### Band gap on the k-point mesh, maximum atomic spin moment and volume per atom of crystals that contain strontium

Listed below are 14 crystals that contain strontium with their band gap on the k-point mesh, maximum atomic spin moment and volume per atom, as obtained from PBE+U calculations in VASP. A gap below 0.1 eV counts as zero.

```
crystal                gap on the k-point mesh (eV)  max. spin moment of an atom (μB)  volume per atom (Å³)
SrCo2F8 (I4/mmm)                               1.64                              3.20                  22.8
SrV2Bi2O7 (R32)                                1.62                              1.82                  18.9
SrV4O7 (C2/c)                                  1.32                              1.95                  15.9
NaSrCrO3 (Cmce)                                0.82                              2.82                  15.8
SrFeCuF6 (P-31c)                               0.00                              4.01                  15.0
Sr3GdRhO6 (R-3c)                               2.06                              6.84                  14.8
SrMn4InO7 (Cmc2_1)                             0.00                              4.49                  14.5
SrNiCuF6 (P-31c)                               0.00                              1.84                  14.4
Sr2Ni2CuO5 (Cmmm)                              0.00                              0.00                  13.5
Sr3Nb2CoO9 (C2)                                1.84                              2.73                  13.4
SrCa2Co2O6 (I4/mmm)                            1.26                              2.83                  13.2
Sr3V2O7 (I4/mmm)                               1.06                              0.97                  13.1
Sr4Ti2CrO10 (I4/mmm)                           0.56                              2.04                  12.8
Sr3MnCr2O9 (P6_3/mmc)                          0.43                              2.95                  12.0
```

No clear relation between the maximum atomic spin moment and the volume per atom is seen in this table. A similar maximum atomic spin moment does not imply a similar volume per atom, as seen for SrV2Bi2O7 (1.82 μB, 18.9 Å³) and SrNiCuF6 (1.84 μB, 14.4 Å³). The largest maximum atomic spin moment in the table is found for Sr3GdRhO6 (6.84 μB), the smallest for Sr2Ni2CuO5 (0.00 μB).